## Table of crystals that contain arsenic with their mean nearest-neighbour distance and density of states near the Fermi level

Here are 20 crystals that contain arsenic with their mean nearest-neighbour distance and density of states near the Fermi level. The values come from PBE calculations run in Quantum ESPRESSO 7.5.

```
crystal       structure  mean nearest-neighbour distance (Å)  DOS within 0.2 eV of the Fermi level (states/eV per atom)
Ga3AsN2            Imm2                                2.059                                                      0.048
AlIn2As2N          Imm2                                2.353                                                      0.091
Al4SbAs2N            Pm                                2.225                                                      0.109
Ga2AsN              R3m                                2.117                                                      0.133
Ga2SbAsP2          Imm2                                2.469                                                      0.154
AlGa2InAs2N2       P3m1                                2.176                                                      0.188
InAsN2            P-4m2                                2.126                                                      0.243
Sb2AsN            P-4m2                                2.435                                                      0.265
GePbAsN            P3m1                                2.281                                                      0.332
SrRu2As2         I4/mmm                                2.629                                                      0.369
GaSbAs2           P-4m2                                2.600                                                      0.464
SbAs2Te2S         P-3m1                                2.884                                                      0.496
Hg3As2            Pn-3m                                2.849                                                      0.519
CaNi2As2         I4/mmm                                2.533                                                      0.523
MoAs          NiAs type                                2.567                                                      0.534
GaIn4As4P          I4mm                                2.743                                                      0.560
RbRuMoAs2         I-4m2                                2.743                                                      0.604
NiPdAs            P-62m                                2.519                                                      0.649
Bi4As            I4/mmm                                3.226                                                      0.660
BaMn2As2         I4/mmm                                2.613                                                      0.721
```

Broadly, the crystals with a higher density of states near the Fermi level are the ones with a larger mean nearest-neighbour distance, though there are exceptions. One exception is NiPdAs compared with SbAs2Te2S: the density of states near the Fermi level of NiPdAs is higher (0.649 states/eV per atom against 0.496 states/eV per atom), but its mean nearest-neighbour distance is smaller, at 2.519 Å against 2.884 Å.

Bi4As has the largest mean nearest-neighbour distance in the table (3.226 Å), and Ga3AsN2 has the smallest mean nearest-neighbour distance (2.059 Å). A similar density of states near the Fermi level doesn't mean a similar mean nearest-neighbour distance here. NiPdAs and Bi4As have 0.649 states/eV per atom and 0.660 states/eV per atom, but 2.519 Å and 3.226 Å.

Whether each of these crystals can actually be made isn't something these calculations reveal, and some of them exist only on paper.